# Computed band gap, static permittivity, density and refractive index of crystals of two elements

We report the band gap, static permittivity, density and refractive index of 6 crystals of two elements. All values were obtained from r2SCAN calculations performed with the unnamed code.

| crystal | structure | band gap (eV) | static relative permittivity | density (g/cm³) | long-wavelength refractive index |
|---|---|---|---|---|---|
| AgCl | zinc blende | 1.65 | 6.1 | 4.4 | 1.874 |
| PbF2 | Pnma | 4.77 | 39.9 | 8.5 | 1.853 |
| ZnS | P3m1 | 2.72 | 8.5 | 4.1 | 2.329 |
| BAs | zinc blende | 1.37 | 9.4 | 5.2 | 3.052 |
| MgTe | wurtzite | 3.16 | 7.3 | 3.7 | 2.224 |
| HfS2 | P2_1/c | 1.23 | 20.0 | 6.6 | 3.072 |

Of all entries, PbF2 shows the largest band gap, 4.77 eV, whereas the band gap of HfS2, 1.23 eV, is the smallest. The refractive index generally runs counter to the band gap, being lower in crystals whose band gap is larger. This tendency is not without exceptions. Although ZnS has the larger band gap (2.72 eV against 1.65 eV for AgCl), its refractive index of 2.329 is higher than that of AgCl, 1.874.